### Calculated minimum direct gap and density for crystals that contain carbon

The table below lists minimum direct gap and density for 8 crystals that contain carbon. All values were calculated with optB88-vdW in SIESTA 5.4.2.

| crystal | minimum direct gap (eV) | density (g/cm³) |
|---|---|---|
| HfC (zinc blende) | 0.3 | 9.9 |
| Y3C2Br (P-3m1) | 0.3 | 5.2 |
| SnCO4 (C2) | 1.6 | 4.9 |
| Si3SnC4 (P3m1) | 2.7 | 4.3 |
| SiC (zinc blende) | 4.6 | 3.1 |
| SiC (wurtzite) | 4.0 | 3.1 |
| MgCO3 (R-3c) | 5.5 | 3.0 |
| CaCO3 (R-3c) | 5.0 | 2.7 |

Minimum direct gap and density mostly move in opposite directions. Where the minimum direct gap is larger, the density is usually lower. Against this, MgCO3 has a larger minimum direct gap than CaCO3 (5.5 eV against 5.0 eV). Its density, 3.0 g/cm³, is higher than that of CaCO3, 2.7 g/cm³. The density of HfC is the highest here, 9.9 g/cm³. The density of CaCO3 is the lowest, 2.7 g/cm³.